**Crystals that contain silver compared by volume per atom and density of states near the Fermi level**

We calculated the volume per atom and density of states near the Fermi level for 11 crystals that contain silver, using r2SCAN in VASP, and collected the results in the table that follows. The mean atomic mass column is different from the others, since it comes straight from the formula rather than from any calculation.

| crystal | structure | volume per atom (Å³) | DOS within 0.2 eV of the Fermi level (states/eV per atom) | mean atomic mass (u) |
|---|---|---|---|---|
| AgPtBi2 | P-3m1 | 24.6 | 0.34 | 180 |
| Ag2AuSn | P3m1 | 19.6 | 0.30 | 133 |
| LuAg2 | I4/mmm | 20.1 | 0.32 | 130 |
| Ag3BiSe4 | C2/m | 23.3 | 0.38 | 106 |
| In2CuAg | Pmm2 | 19.3 | 0.29 | 100 |
| Ni3Ag3Sn2 | P4mm | 15.6 | 0.54 | 92 |
| InNiCuAg | F-43m | 15.0 | 0.42 | 86 |
| AlAg | P4/mmm | 16.5 | 0.36 | 67 |
| AlAg | Fd-3m | 16.9 | 0.43 | 67 |
| LiTa2AgS6 | Cmmm | 20.1 | 0.17 | 67 |
| LaAgO3 | cubic perovskite | 13.4 | 0.17 | 59 |

AgPtBi2 comes out with the largest volume per atom in the table, 24.6 Å³, while LaAgO3 has the smallest, 13.4 Å³. There is a tendency here: where the mean atomic mass is higher, the volume per atom is usually larger too. An exception is Ni3Ag3Sn2: its mean atomic mass is higher than that of LiTa2AgS6 (92 u against 67 u), yet its volume per atom is smaller (15.6 Å³ against 20.1 Å³).